**Computed distance to the site's neighbours, change in volume per atom and density of states near the Fermi level of point defects in crystals that contain niobium**

Calculated with PBEsol in VASP, the distance to the site's neighbours, change in volume per atom and density of states near the Fermi level of 9 point defects in crystals that contain niobium are collected in the table below.

| crystal | crystal structure | defect | mean distance to neighbours (Å) | change in volume (%) | DOS within 0.4 eV of the Fermi level (states/eV per atom) |
|---|---|---|---|---|---|
| NbCo3 | Cu3Au type | Ta-doped, cell of 32 atoms | 2.5358 | 0.065 | 1.1 |
| Nb3CrMoN5 | P3m1 | 20% S | 2.4695 | 7.944 | 0.6 |
| Nb2C | CdI2 type | 25% N, −1% biaxial strain in the (0001) plane | 2.1627 | -0.633 | 0.4 |
| NbVO4 | P-42_1m | 12.5% H | 2.1049 | 1.430 | 0.4 |
| NbSiC2 | R3m | Al-doped, cell of 28 atoms | 2.0513 | 1.022 | 0.4 |
| Nb2PC | P6_3/mmc | Mo-doped, cell of 32 atoms | 2.1699 | -0.464 | 0.4 |
| TaNbSi3C5 | P3m1 | 6.67% N | 1.9413 | -0.669 | 0.3 |
| TaNb3N4 | Cm | C-doped, cell of 24 atoms | 2.2160 | 0.346 | 0.3 |
| Ba2TiNbO6 | P4/mmm | Ta-doped, cell of 40 atoms | 2.0100 | 0.980 | 0.2 |

The largest change in volume per atom in the table belongs to Nb3CrMoN5 with 20% S (7.944 %), the smallest to TaNbSi3C5 with 6.67% N (-0.669 %). No clear relation between density of states near the Fermi level and change in volume per atom can be seen in this table. Change in volume per atom averages -0.186 % among the 4 crystals that contain carbon and 2.153 % among the others.